Using SevenNet and SevenNet-l3i5, we calculated the mean nearest-neighbour distance, density, Debye temperature and shear modulus for 10 crystals that contain silicon, and the table shows the results.

| crystal | mean nearest-neighbour distance (Å) | density (g/cm³) | elastic Debye temperature (K) | shear modulus (GPa) |
|---|---|---|---|---|
| Mg2HfSiAs4 (I-4) | 2.4825 | 4.392 | 189.61 | 12.3 |
| Co6Si5Ge (Pmm2) | 2.3283 | 6.899 | 444.26 | 61.6 |
| Ta6Si2B (P-62m) | 2.5698 | 13.538 | 344.75 | 91.0 |
| Ta2W2Si7Ge (Pm) | 2.6368 | 9.648 | 424.45 | 92.2 |
| SnSiO3 (P2/c) | 1.7563 | 4.622 | 420.29 | 43.6 |
| Hf3SiGe2N8 (C2/m) | 2.0043 | 8.409 | 425.68 | 69.7 |
| FePdSi4 (R-3m) | 2.3153 | 5.341 | 252.33 | 17.4 |
| Ba6SiGeO10 (I-42m) | 2.1653 | 5.649 | 311.77 | 33.9 |
| Si5Ge3Sn4 (Cm) | 2.5000 | 4.213 | 248.65 | 21.2 |
| Ti4W3MoSi8 (Pm) | 2.4910 | 7.609 | 407.40 | 67.2 |

A higher shear modulus mostly comes with a higher density. Not every crystal fits. Ta2W2Si7Ge has a shear modulus of 92.2 GPa and Ta6Si2B one of 91.0 GPa, so the shear modulus of Ta2W2Si7Ge is higher. Yet the density of Ta2W2Si7Ge is lower: 9.648 g/cm³ against 13.538 g/cm³.